Results for films with (11-20) faces: band gap, electron affinity and ionisation energy

Using SIESTA 5.4.2 at the PBE level, I obtained the band gap, electron affinity and ionisation energy of 7 films with (11-20) faces, as listed below. All structures were first relaxed with PBEsol, and I used them as they were.

| crystal | crystal structure | film | band gap (eV) | electron affinity (eV) | ionisation energy (eV) |
|---|---|---|---|---|---|
| CrAgS2(11-20) | R3m | 6.9 Å | 0.154 | 4.7 | 4.8 |
| Cd4As2S(11-20) | P3m1 | 11.1 Å | 0.609 | 4.3 | 4.9 |
| Be3HgSe2S2(11-20) | R3m | 5.5 Å | 1.442 | 4.2 | 5.7 |
| CdAs2O6(11-20) | P-31m | 9.8 Å | 1.532 | 5.9 | 7.5 |
| In2AsP(11-20) | R3m | 4.2 Å | 1.738 | 3.4 | 5.2 |
| NaS(11-20) | P6_3/mmc | 4.5 Å | 1.854 | 1.7 | 3.5 |
| LuCuS2(11-20) | P3m1 | 3.8 Å | 2.175 | 2.9 | 5.0 |

The band gap is largest for LuCuS2(11-20), with 2.175 eV, and smallest for CrAgS2(11-20), with 0.154 eV. The band gap and the electron affinity tend to move in opposite directions: where the band gap is larger, the electron affinity is mostly smaller. Not every pair follows this. For CdAs2O6(11-20) the band gap is 1.532 eV and for Cd4As2S(11-20) it is 0.609 eV, so CdAs2O6(11-20) has the larger band gap, yet the electron affinity of CdAs2O6(11-20), 5.9 eV, is larger than that of Cd4As2S(11-20), 4.3 eV.